# Calculated mean nearest-neighbour distance and density: crystals that contain ruthenium

The table below collects the mean nearest-neighbour distance and density for 13 crystals that contain ruthenium, computed with optB88-vdW in SIESTA. As for the mean atomic mass, that's read straight off the formula rather than computed.

```
crystal         structure  mean nearest-neighbour distance (Å)  density (g/cm³)  mean atomic mass (u)
TiRu3O8              C2/m                                1.956              6.2                 39.92
Sr3ZrTiRuO9          P3m1                                2.142              5.5                 43.13
HfAlRu3N3           P-6m2                                2.178              9.4                 68.84
Ni3Pt2RuSi6          P4mm                                2.376              8.6                 69.65
Ni3RuSi8            Pm-3m                                2.389              4.9                 41.82
NiRuSi4            P4/mmm                                2.399              5.1                 45.35
CoRu                 R-3m                                2.580             10.7                 80.00
Al2CuRu3            P-3m1                                2.582              8.6                 70.12
NbRuAs       half-Heusler                                2.594              8.3                 89.63
TiAl2Ru3            P-3m1                                2.613              8.0                 67.51
VRu3             P6_3/mmc                                2.638             10.7                 88.54
NbRuBi       half-Heusler                                2.743             10.5                134.32
Ag2AuRu              Pmm2                                2.753             12.7                128.44
```

On the whole, mean atomic mass and mean nearest-neighbour distance go up together, in the sense that crystals whose mean atomic mass is higher mostly have a larger mean nearest-neighbour distance. One exception is CoRu against TiAl2Ru3: CoRu has the higher mean atomic mass (80.00 u against 67.51 u), yet its mean nearest-neighbour distance is smaller, 2.580 Å against 2.613 Å. Nothing in the table has a mean nearest-neighbour distance above that of Ag2AuRu, 2.753 Å, or below that of TiRu3O8, 1.956 Å.